Point defects in crystals that contain zirconium compared by maximum gap near the Fermi level and distance to the site's neighbours

Below are maximum gap near the Fermi level and distance to the site's neighbours of 15 point defects in crystals that contain zirconium. None of the values is measured. They were computed in VASP 6.6.1 with r2SCAN.

| crystal | crystal structure | defect | max. gap near the Fermi level (eV) | mean distance to neighbours (Å) |
|---|---|---|---|---|
| Cs2ZrI6 | Fm-3m | Sb-doped, cell of 36 atoms | 1.6 | 2.9366 |
| Ba2ZrHfO6 | Fm-3m | Sr-doped, cell of 40 atoms | 3.9 | 2.9281 |
| ZrPtSe2S2 | – | 12.5% Cl, sheet | 0.8 | 2.8097 |
| LiZrAlPd | F-43m | Mg-doped, cell of 32 atoms | 0.6 | 2.8007 |
| BaSrZrGeO6 | F-43m | La-doped, cell of 40 atoms | 4.7 | 2.7601 |
| ZrPtSn | half-Heusler | Ga-doped, cell of 48 atoms | 1.1 | 2.7204 |
| ZrSeS2 | – | Hf-doped, sheet, cell of 32 atoms | 1.3 | 2.6990 |
| ZrHfS4 | – | 25% Ta, sheet | 1.3 | 2.4714 |
| NaLaZr2O6 | Imm2 | N-doped, cell of 30 atoms | 1.9 | 2.1556 |
| ZrHfO4 | I4_1/a | 12.5% N | 1.3 | 2.1457 |
| ZrSn3O8 | Immm | Ti-doped, cell of 24 atoms | 2.5 | 1.9989 |
| ZrSiC2 | P6_3mc | 25% N | 0.5 | 1.9904 |
| ZrHf3O8 | I-42m | Cu-doped, cell of 24 atoms | 3.7 | 1.9423 |
| ZrHfSi2O8 | P-4m2 | 12.5% N | 1.1 | 1.8845 |
| Zr2HfTiO8 | I-4 | Fe-doped, cell of 48 atoms | 1.4 | 1.7750 |

The maximum gap near the Fermi level spans from 0.5 eV for ZrSiC2 with 25% N to 4.7 eV for La-doped BaSrZrGeO6. In this set, the distance to the site's neighbours does not follow the maximum gap near the Fermi level in any clear way. Mean maximum gap near the Fermi level: 2.6 eV for the 8 crystals that contain oxygen, 1.0 eV for all others.